Calculated minimum direct gap and effective electron mass of crystals of three elements

The following table contains minimum direct gap and effective electron mass for 9 crystals of three elements. The values were calculated with GPAW at the PBEsol level. Prior to these calculations, all structures were relaxed using r2SCAN. The column of mean atomic masses is taken from the formulas and does not stem from the calculations.

```json
[
  {"crystal": "Al2Ga3Sb5", "structure": "C2", "minimum direct gap (eV)": 0.5, "electron mass (mₑ)": 0.034, "mean atomic mass (u)": 87},
  {"crystal": "HfPbO3", "structure": "cubic perovskite", "minimum direct gap (eV)": 2.4, "electron mass (mₑ)": 0.262, "mean atomic mass (u)": 87},
  {"crystal": "K2Sn2Se5", "structure": "C2/c", "minimum direct gap (eV)": 1.1, "electron mass (mₑ)": 0.213, "mean atomic mass (u)": 79},
  {"crystal": "LiInSe2", "structure": "I4/mcm", "minimum direct gap (eV)": 1.2, "electron mass (mₑ)": 0.183, "mean atomic mass (u)": 70},
  {"crystal": "ZnBe2Br6", "structure": "C222", "minimum direct gap (eV)": 3.4, "electron mass (mₑ)": 0.408, "mean atomic mass (u)": 63},
  {"crystal": "K5NaS3", "structure": "P-62m", "minimum direct gap (eV)": 1.4, "electron mass (mₑ)": 0.304, "mean atomic mass (u)": 35},
  {"crystal": "ZnBe2Cl6", "structure": "C222", "minimum direct gap (eV)": 4.6, "electron mass (mₑ)": 0.633, "mean atomic mass (u)": 33},
  {"crystal": "BeSeO4", "structure": "I-4", "minimum direct gap (eV)": 4.9, "electron mass (mₑ)": 0.700, "mean atomic mass (u)": 25},
  {"crystal": "MgBe3O4", "structure": "I-42m", "minimum direct gap (eV)": 5.7, "electron mass (mₑ)": 0.458, "mean atomic mass (u)": 14}
]
```

Where the minimum direct gap is larger, the effective electron mass is, as a rule, larger too. This tendency is not followed by HfPbO3 and K5NaS3. Although HfPbO3 has the larger minimum direct gap (2.4 eV against 1.4 eV), its effective electron mass is smaller (0.262 mₑ against 0.304 mₑ). The 4 crystals that contain beryllium have a mean effective electron mass of 0.550 mₑ, the others one of 0.199 mₑ. The largest effective electron mass in the table is found for BeSeO4 (0.700 mₑ), the smallest for Al2Ga3Sb5 (0.034 mₑ).